Survey of mean nearest-neighbour distance, density and formation energy in crystals of 5 elements

This table collects the mean nearest-neighbour distance, density and formation energy of 12 crystals of 5 elements. The values come from MACE-MPA-0 calculations carried out in MACE. Mean atomic masses are taken from the formulas, not from the calculations.

| crystal | structure | mean nearest-neighbour distance (Å) | density (g/cm³) | formation energy (eV/atom) | mean atomic mass (u) |
|---|---|---|---|---|---|
| Ca2Si2AsP2Cl3 | Cm | 2.4204 | 2.5 | -0.858 | 38.0 |
| BaSrTiNbO6 | F-43m | 2.1864 | 5.7 | -3.095 | 46.2 |
| Ba2SrHfTi2O9 | Cmmm | 2.1658 | 6.4 | -3.327 | 52.0 |
| SrTiSnPbO6 | R3m | 2.1305 | 7.0 | -2.407 | 55.7 |
| Zr2HfTiNbN5 | Imm2 | 2.2038 | 8.3 | -1.603 | 57.2 |
| CaZrHfPbO6 | R3m | 2.1165 | 6.9 | -3.010 | 61.3 |
| CsRbY2Cd2N4 | P222 | 2.5194 | 4.4 | -0.224 | 67.7 |
| HfTiSn2Pb4O12 | I4mm | 2.1134 | 8.8 | -2.058 | 74.2 |
| Al3GaGeSb2Te | Cm | 2.5612 | 4.3 | -0.156 | 74.3 |
| LaScCu2Te2O2 | P4mm | 2.4253 | 6.5 | -1.826 | 74.8 |
| Cs3Zr3CuAu2N6 | C222 | 2.3497 | 6.2 | -0.338 | 80.9 |
| Al3Ga2In6BSb12 | P1 | 2.6494 | 5.2 | -0.044 | 99.2 |

The mean nearest-neighbour distance and the formation energy broadly increase together across the table. BaSrTiNbO6 and HfTiSn2Pb4O12 depart from this. BaSrTiNbO6 has the larger mean nearest-neighbour distance (2.1864 Å against 2.1134 Å), yet its formation energy is lower (-3.095 eV/atom against -2.058 eV/atom).

It should be kept in mind that such calculations do not establish whether these crystals can all be made. Some exist only on paper.